### Films that contain oxygen: electron affinity and ionisation energy

For 13 films that contain oxygen, the table gives the electron affinity and ionisation energy. These are calculated values, obtained with PBE in CP2K. Before these calculations, the structures were relaxed with a different method, PBEsol.

```
crystal,crystal structure,film,electron affinity (eV),ionisation energy (eV)
MgSiO3(100),C2/m,10.3 Å,3.6,6.668
HfCdAs2O8(100),I-4m2,6.9 Å,4.8,7.537
RuWO4(100),P-42_1m,7.1 Å,5.7,5.703
ZrTiO4(100),C2,4.9 Å,4.1,8.003
Sc2O3(0001),R-3c,4.7 Å,1.4,3.878
La3YO6(11-20),P3m1,5.8 Å,1.2,3.655
TiO2(100),Pbcn,9.1 Å,5.3,7.746
MgZr2O5(001),Cmcm,15.6 Å,1.5,5.380
MgZnO2(11-20),P3m1,4.9 Å,3.4,5.708
ZrHfO4(100),Pmmn,8.9 Å,2.1,5.249
Ca2SnO4(010),Pbam,4.8 Å,2.2,4.708
MgO(10-10),wurtzite,14.3 Å,2.5,5.192
Zn2GeO4(110),I-42d,5.0 Å,5.4,7.878
```

Of all the crystals in the table, ZrTiO4(100) has the highest ionisation energy, 8.003 eV, and La3YO6(11-20) the lowest, 3.655 eV. In most of the table, the electron affinity grows with the ionisation energy, so that a higher ionisation energy tends to come with a larger electron affinity.

One exception: ZrTiO4(100) has a higher ionisation energy than RuWO4(100) (8.003 eV against 5.703 eV), while its electron affinity is smaller (4.1 eV against 5.7 eV). Although RuWO4(100) and MgZnO2(11-20) are nearly equal in ionisation energy, at 5.703 eV and 5.708 eV, they differ clearly in electron affinity, at 5.7 eV and 3.4 eV.